For 16 crystals that contain molybdenum, the density and volume per atom were calculated with PBEsol using VASP 6.6.1, and the results are collected below. The mean atomic mass in the table is not a calculated result. It follows directly from the formula.

| crystal | density (g/cm³) | volume per atom (Å³) | mean atomic mass (u) |
|---|---|---|---|
| WMo3O8 (P2/m) | 7.631 | 10.9 | 50 |
| Ni3PtMo4 (P4/mmm) | 11.784 | 13.3 | 94 |
| NbMoO5 (Amm2) | 4.771 | 13.4 | 38 |
| Mo2Si (I4/mcm) | 8.542 | 14.3 | 73 |
| CuIrWMo (Pmm2) | 15.739 | 14.1 | 134 |
| W2Mo (Immm) | 16.098 | 15.9 | 155 |
| Ru4Mo (P-6m2) | 12.110 | 13.7 | 100 |
| Pt6WMo2 (C2/m) | 19.148 | 14.9 | 172 |
| V2Mo2Si5Ge3 (Amm2) | 6.661 | 13.5 | 54 |
| TaAlW2Mo4 (R-3m) | 12.782 | 15.6 | 120 |
| TiTa2Al8Mo (Imm2) | 6.437 | 15.5 | 60 |
| Ta2WMoC4 (Pmm2) | 13.284 | 10.8 | 86 |
| CaMoO4 (I4_1/a) | 4.329 | 12.8 | 33 |
| Zr2HfMoC4 (Cm) | 8.372 | 12.5 | 63 |
| AlW3Mo4 (P2) | 12.985 | 15.4 | 120 |
| Al4NiMo (I4/mmm) | 4.284 | 17.0 | 44 |

The highest density belongs to Pt6WMo2, and the lowest to Al4NiMo. The mean atomic mass mostly rises along with the density. WMo3O8 does not fit this tendency. Its density is higher than that of TiTa2Al8Mo (7.631 g/cm³ against 6.437 g/cm³), yet its mean atomic mass is lower (50 u against 60 u). The atoms in TiTa2Al8Mo are spread over more space than those in WMo3O8, with 15.5 Å³ per atom against 10.9 Å³. That is why TiTa2Al8Mo ends up less dense despite its heavier atoms, since density is mean atomic mass over volume per atom. Ta2WMoC4 and Ru4Mo are a further exception. Ta2WMoC4 has the higher density (13.284 g/cm³ against 12.110 g/cm³), yet its mean atomic mass is lower (86 u against 100 u). Ru4Mo is the less dense of the two even though its atoms are heavier. The reason is that they take up more room: 13.7 Å³ per atom against 10.8 Å³ for Ta2WMoC4. Since density is mean atomic mass over volume per atom, the extra volume more than offsets the extra mass. The 7 crystals that contain tungsten have a mean density of 13.952 g/cm³, the others one of 7.477 g/cm³.